**The band gap, effective hole mass and effective electron mass of crystals of space group P3m1**

Using VASP 6.6.1 and PBE, I worked out the band gap, effective hole mass and effective electron mass of 15 crystals of space group P3m1. The results are gathered in the table. I used crystal structures that had already been relaxed with PBEsol. The mean atomic mass in the table follows from the formula alone, not from any calculation.

| crystal | band gap (eV) | mean atomic mass (u) | hole mass (mₑ) | electron mass (mₑ) |
|---|---|---|---|---|
| TiSi2SnO8 | 3.4 | 29 | 1.72 | 1.087 |
| BaSr4Ta2Nb2O15 | 3.2 | 53 | 1.46 | 0.798 |
| Ba3Sr2Ta2Nb2O15 | 3.2 | 57 | 1.47 | 0.796 |
| Si3SnO8 | 3.2 | 28 | 2.16 | 0.772 |
| HfSiC2 | 0.8 | 58 | 0.82 | 0.741 |
| ScGaInN3 | 1.6 | 45 | 0.66 | 0.382 |
| GeSiC2 | 2.3 | 31 | 0.56 | 0.364 |
| Al3InN4 | 1.4 | 31 | 0.73 | 0.262 |
| HgPbSeS | 0.5 | 130 | 0.53 | 0.218 |
| InBN2 | 0.8 | 38 | 0.39 | 0.182 |
| MgZnCdO3 | 0.6 | 42 | 0.50 | 0.156 |
| HgPb2S3 | 0.4 | 119 | 0.82 | 0.135 |
| Zn2HgS3 | 0.4 | 71 | 0.33 | 0.107 |
| MgCd2Se3 | 1.1 | 81 | 0.27 | 0.107 |
| Zn2CdHgTe4 | 0.4 | 119 | 0.12 | 0.044 |

The effective electron masses range from 0.044 mₑ for Zn2CdHgTe4 up to 1.087 mₑ for TiSi2SnO8. The effective hole mass and the effective electron mass largely move in step: the larger the one, the larger the other, as a rule. HgPb2S3 and GeSiC2 break the pattern. With 0.82 mₑ, HgPb2S3 has the larger effective hole mass (against 0.56 mₑ for GeSiC2), while its effective electron mass of 0.135 mₑ is smaller than the 0.364 mₑ of GeSiC2. Splitting the table in two, I get a mean effective electron mass of 0.722 mₑ for the 5 crystals that contain oxygen and of 0.254 mₑ for the rest.